### Calculated distance to the site's neighbours, density of states near the Fermi level, change in volume per atom and substitution energy of chromium-doped crystals

For 9 chromium-doped crystals, the table lists distance to the site's neighbours, density of states near the Fermi level, change in volume per atom and substitution energy. These are calculated values, obtained with PBE in the unnamed code.

```
crystal    crystal structure                      defect  mean distance to neighbours (Å)  DOS within 0.4 eV of the Fermi level (states/eV per atom)  change in volume (%)  substitution energy (eV)
MnPt3             Cu3Au type  Cr-doped, cell of 32 atoms                             2.77                                                       0.88                -0.121                      0.45
W                        bcc  Cr-doped, cell of 32 atoms                             2.72                                                       0.49                -0.738                      0.35
W2Mo5                   C2/m  Cr-doped, cell of 28 atoms                             2.71                                                       0.61                -0.809                      0.35
Mo                       bcc  Cr-doped, cell of 32 atoms                             2.71                                                       0.67                -0.739                      0.33
V2CoNiSi2              P-4m2  Cr-doped, cell of 24 atoms                             2.60                                                       0.64                 0.223                      0.60
ScFeGe                 P-62m  Cr-doped, cell of 27 atoms                             2.59                                                       0.86                 0.876                      0.28
W2MoSi6                 Fmmm  Cr-doped, cell of 27 atoms                             2.58                                                       0.15                -1.214                      0.16
Ti6CN5                  Cmmm  Cr-doped, cell of 24 atoms                             2.11                                                       0.41                -0.690                      2.76
V2H                     C2/m  Cr-doped, cell of 36 atoms                             1.76                                                       0.67                -0.369                      0.18
```

In most cases a higher density of states near the Fermi level goes with a larger change in volume per atom, although there are exceptions. Take Cr-doped W2Mo5 and Cr-doped Ti6CN5, which do not fit: the density of states near the Fermi level of Cr-doped W2Mo5 is higher (0.61 states/eV per atom, against 0.41 states/eV per atom for Cr-doped Ti6CN5), whilst its change in volume per atom is smaller (-0.809 %, against -0.690 %).

The density of states near the Fermi level is highest for Cr-doped MnPt3, at 0.88 states/eV per atom, and lowest for Cr-doped W2MoSi6, at 0.15 states/eV per atom. The mean density of states near the Fermi level is 0.42 states/eV per atom for the 3 crystals that contain tungsten and 0.69 states/eV per atom for all the others. Each defect is neutral, and its energy is taken relative to the pure elements for the atoms exchanged.